## The density of states near the Fermi level, degree of spin polarisation near the Fermi level and maximum atomic spin moment of crystals that contain antimony from calculation

Here we turn to 13 crystals that contain antimony. Their density of states near the Fermi level, degree of spin polarisation near the Fermi level and maximum atomic spin moment, as listed in the table, come from calculations with LDA performed in CP2K 2026.2. Before these calculations, all structures were relaxed with PBEsol.

| crystal | structure | DOS within 0.2 eV of the Fermi level (states/eV per atom) | degree of spin polarisation (%) | max. spin moment of an atom (μB) |
|---|---|---|---|---|
| MnCrSb2 | Pnnm | 0.6 | 3.07 | 3.321 |
| Mn2Zn2SbAs | P4mm | 0.6 | 5.84 | 3.221 |
| NaFe2Sb2 | I4/mmm | 0.5 | 12.27 | 2.216 |
| Cr2SbAs | Pmn2_1 | 0.5 | 20.51 | 2.759 |
| MnNiSbI | P3m1 | 0.6 | 22.47 | 3.858 |
| CrSb | NiAs type | 0.6 | 27.85 | 3.006 |
| MnSiSb2 | P3m1 | 0.5 | 30.41 | 3.988 |
| Mn2Sb | P4/nmm | 0.9 | 37.92 | 3.273 |
| NiSbO3 | R3c | 0.5 | 38.24 | 1.360 |
| Mn2Cu2SbAs | P4mm | 0.6 | 40.14 | 3.919 |
| V3Sb2Se3 | P-62m | 0.8 | 53.14 | 1.453 |
| CaMn2Sb2 | P-3m1 | 1.3 | 53.91 | 3.630 |
| MnNiSb | half-Heusler | 0.2 | 96.74 | 3.898 |

Across these crystals, maximum atomic spin moment and degree of spin polarisation near the Fermi level appear to vary independently of one another. The crystals V3Sb2Se3 and CaMn2Sb2 have nearly the same degree of spin polarisation near the Fermi level (53.14 % and 53.91 %), yet they differ clearly in maximum atomic spin moment, with 1.453 μB and 3.630 μB.

The largest maximum atomic spin moment in the table, 3.988 μB, belongs to MnSiSb2, whereas NiSbO3 has the smallest, 1.360 μB. The 8 crystals that contain manganese have a mean maximum atomic spin moment of 3.639 μB, compared with 2.159 μB for the rest.